Elastic constant C12, longitudinal speed of sound and elastic constant C44 of crystals that contain indium

This table brings together 14 crystals that contain indium and reports their elastic constant C12, longitudinal speed of sound and elastic constant C44, which we compute with SevenNet-0 in SevenNet.

| crystal | C12 (GPa) | longitudinal speed of sound (km/s) | C44 (GPa) |
|---|---|---|---|
| InCu4Pd (F-43m) | 117.21 | 4.20 | 30.8 |
| AlGaInN3 (I4mm) | 21.31 | 6.48 | 81.0 |
| BaInH3 (cubic perovskite) | 25.54 | 2.67 | 2.8 |
| InBi (zinc blende) | 27.69 | 2.64 | 12.6 |
| InAuTeSe (R3m) | 27.93 | 2.20 | 3.3 |
| In2Os2O7 (Fd-3m) | 130.51 | 5.42 | 65.5 |
| In2BAs2P (I-4m2) | 35.77 | 3.73 | 4.8 |
| Sc2Al3GaIn2O12 (R3) | 148.90 | 7.23 | 71.1 |
| In3SbO6 (R3) | 132.54 | 5.06 | 44.5 |
| InSb (wurtzite) | 30.34 | 3.18 | 11.4 |
| Sc3InN4 (P4/mmm) | 109.19 | 7.91 | 105.4 |
| In5Sb3P2 (I-4m2) | 29.47 | 3.33 | 14.8 |
| ScAlIn2O4 (P-3m1) | 86.02 | 5.11 | 15.0 |
| ScGaIn4N6 (P3m1) | 94.54 | 5.59 | 45.5 |

As a rule, the crystals with the higher elastic constant C44 also show the higher longitudinal speed of sound. Compare InBi with In2BAs2P: the elastic constant C44 of InBi, 12.6 GPa, exceeds that of In2BAs2P, 4.8 GPa, yet the longitudinal speed of sound of InBi, 2.64 km/s, is lower than the 3.73 km/s of In2BAs2P.